Table of volume per atom, density and band gap: crystals with the rock-salt structure

The volume per atom, density and band gap below were calculated for 10 crystals with the rock-salt structure with LAK, using VASP 6.6.1.

```
crystal  volume per atom (Å³)  density (g/cm³)  band gap (eV)
VH                        7.8             5.55           0.00
KI                       43.9             3.14           4.52
NbN                      11.0             8.04           0.00
CsI                      58.3             3.70           4.22
NaI                      34.0             3.66           4.54
RbI                      49.9             3.53           4.31
PtSe                     18.9            12.01           0.00
TiN                       9.8             5.26           0.00
CaTe                     33.4             4.17           2.20
GaAs                     19.7             6.08           0.00
```

Replacing one element by its heavier group neighbours lowers the band gap each time: NaI 4.54 eV, KI 4.52 eV, RbI 4.31 eV, CsI 4.22 eV. By and large, the crystals with the larger band gap are those with the lower density.

NaI and KI break the pattern. The band gap of NaI is larger (4.54 eV against 4.52 eV), but its density is higher (3.66 g/cm³ against 3.14 g/cm³). For the 4 crystals that contain iodine, the mean band gap comes to 4.40 eV. The remaining crystals give 0.37 eV.